## Summary of computed density, effective electron mass and effective hole mass for crystals that contain barium

Calculations with LDA, carried out in GPAW, gave the density, effective electron mass and effective hole mass of 14 crystals that contain barium shown in the table. The values of mean atomic mass were taken from the formulas and were not part of the computed results.

| crystal | structure | density (g/cm³) | mean atomic mass (u) | electron mass (mₑ) | hole mass (mₑ) |
|---|---|---|---|---|---|
| BaLiBi | P-6m2 | 6.236 | 118 | 0.1 | 0.07 |
| BaNaP | P-62m | 3.961 | 64 | 0.3 | 0.27 |
| BaCuTeF | P4/nmm | 6.762 | 87 | 0.3 | 0.45 |
| BaCuSeF | P4/nmm | 6.497 | 75 | 0.4 | 0.61 |
| Ba2TiPbO6 | Amm2 | 7.463 | 63 | 0.5 | 0.67 |
| BaAgSF | P4/nmm | 6.299 | 74 | 0.3 | 0.72 |
| BaCuSF | P4/nmm | 5.881 | 63 | 0.5 | 0.83 |
| BaO | rock salt | 6.240 | 77 | 0.5 | 0.93 |
| BaZrO3 | cubic perovskite | 6.470 | 55 | 0.5 | 1.15 |
| Ba2ZrHfO6 | Fm-3m | 7.524 | 64 | 0.5 | 1.16 |
| BaSrZrTiO6 | F-43m | 5.941 | 46 | 0.6 | 1.16 |
| BaAlSiH | P3m1 | 4.036 | 48 | 0.3 | 1.52 |
| BaMo2PbO8 | I-4 | 6.207 | 55 | 1.2 | 2.03 |
| Ba2HfSi2O8 | P4bm | 5.581 | 49 | 0.5 | 3.20 |

Among these crystals, the effective hole mass reached its maximum of 3.20 mₑ for Ba2HfSi2O8 and its minimum of 0.07 mₑ for BaLiBi. Crystals with a larger effective hole mass generally had a lower mean atomic mass, although the trend was not strict. The trend was broken by BaO and BaNaP: although the effective hole mass was larger for BaO (0.93 mₑ) than for BaNaP (0.27 mₑ), the mean atomic mass of BaO was higher, at 77 u against 64 u. Another exception concerned BaMo2PbO8 and BaSrZrTiO6. The effective hole mass of BaMo2PbO8, 2.03 mₑ, was larger than the 1.16 mₑ of BaSrZrTiO6, whereas its mean atomic mass, 55 u, was higher than the 46 u found for BaSrZrTiO6. Replacing one element by the next one down its group lowered the effective hole mass at every step: BaCuSF 0.83 mₑ, BaCuSeF 0.61 mₑ, BaCuTeF 0.45 mₑ.